Computed volume per atom, density of states near the Fermi level and formation energy of crystals of two elements

Recorded below are the volume per atom, density of states near the Fermi level and formation energy of 10 crystals of two elements. Every value was calculated with vdW-DF-cx using SIESTA.

```
crystal,structure,volume per atom (Å³),DOS within 0.2 eV of the Fermi level (states/eV per atom),formation energy (eV/atom)
Cu2Ag,P-3m1,13.402,0.3,0.128
Co7Rh,Fmmm,11.007,1.3,0.054
Zn6Mo,Fm-3m,15.415,0.7,0.026
NbW,Cmme,16.630,0.6,-0.046
ZrBe5,P6/mmm,10.442,0.3,-0.264
PtGe,NiAs type,17.409,0.5,-0.353
VSi2,I4/mmm,12.809,0.4,-0.466
YBi,rock salt,30.581,0.1,-1.000
ZrSi,Pnma,17.517,0.3,-1.011
TaS2,P6_3/mmc,19.038,0.8,-1.303
```

Cu2Ag shows the highest formation energy in the table (0.128 eV/atom), TaS2 the lowest (-1.303 eV/atom). On the whole, the volume per atom is smaller where the formation energy is higher. A departure from this is found for Cu2Ag and ZrBe5. Although the formation energy of Cu2Ag is higher (0.128 eV/atom versus -0.264 eV/atom), its volume per atom is larger (13.402 Å³ versus 10.442 Å³). The formation energy hardly separates YBi (-1.000 eV/atom) from ZrSi (-1.011 eV/atom), yet the volume per atom does, at 30.581 Å³ and 17.517 Å³.